This screening covers 9 crystals of space group I4/mmm. For each crystal, the density, mean nearest-neighbour distance and effective electron mass were computed at the PBEsol level using VASP.

```
crystal	density (g/cm³)	mean nearest-neighbour distance (Å)	electron mass (mₑ)
Sc2SO2	3.7	2.25	4.667
K2Na2HCl3	1.9	2.78	1.367
K2CaF4	2.5	2.29	0.573
Mg4ZnO5	4.3	2.10	0.344
Sr4As2O	4.6	2.72	0.243
Bi2SeO2	9.6	2.50	0.159
Ba3Pb2O7	7.8	2.28	0.317
In2CdF4	5.4	2.27	0.498
Rb2CdCl4	3.3	2.76	0.479
```

In this table, the effective electron mass mostly falls as the density rises. A few crystals may depart from this. Compare Sc2SO2 with K2CaF4. The density is 3.7 g/cm³ for Sc2SO2 and 2.5 g/cm³ for K2CaF4. The effective electron mass, however, is 4.667 mₑ for Sc2SO2 and 0.573 mₑ for K2CaF4, so that of Sc2SO2 is larger. In2CdF4 and Mg4ZnO5 likewise depart from the tendency. Of the two, In2CdF4 has the higher density (5.4 g/cm³ against 4.3 g/cm³). Its effective electron mass (0.498 mₑ) is still larger than that of Mg4ZnO5 (0.344 mₑ). Of the crystals listed, 5 contain oxygen. These have a mean density of 6.0 g/cm³, compared with 3.3 g/cm³ for the remainder.